Results for point defects in crystals that contain silicon: maximum atomic spin moment and density of states near the Fermi level

Below are maximum atomic spin moment and density of states near the Fermi level of 6 point defects in crystals that contain silicon. All values come from r2SCAN calculations run in the unnamed code. These calculations use structures previously relaxed with PBE.

```
crystal      crystal structure                                                       defect  max. spin moment of an atom (μB)  DOS within 0.4 eV of the Fermi level (states/eV per atom)
GdScSi2                   Amm2                   Si vacancy (site 2 of 2), cell of 27 atoms                              7.18                                                       0.56
BaEuSi4                  P-3m1                                 Ba vacancy, cell of 23 atoms                              6.74                                                       0.69
LuMnCoSi2                I-4m2                                    Y-doped, cell of 25 atoms                              2.83                                                       0.53
Co2Ni2SiGe                  Pm  Co-on-Ge antisite (next to 6 Co and 4 Ni), cell of 24 atoms                              2.18                                                       0.58
Co2Ni3PtSi6                 Pm            Co-on-Si antisite (site 2 of 6), cell of 24 atoms                              1.54                                                       0.40
V3Co2NiSi3                P3m1                                   Zn-doped, cell of 36 atoms                              1.33                                                       0.38
```

In most cases a larger maximum atomic spin moment comes with a higher density of states near the Fermi level. The comparison between the Si vacancy in GdScSi2 and the Ba vacancy in BaEuSi4 breaks the pattern. The maximum atomic spin moment is 7.18 μB for the Si vacancy in GdScSi2 and 6.74 μB for the Ba vacancy in BaEuSi4, but the density of states near the Fermi level of the Si vacancy in GdScSi2, 0.56 states/eV per atom, is lower than the 0.69 states/eV per atom found for the Ba vacancy in BaEuSi4. The Ba vacancy in BaEuSi4 has the highest density of states near the Fermi level (0.69 states/eV per atom), Zn-doped V3Co2NiSi3 the lowest (0.38 states/eV per atom). Mean density of states near the Fermi level: 0.45 states/eV per atom for the 3 crystals that contain nickel, 0.59 states/eV per atom for the rest.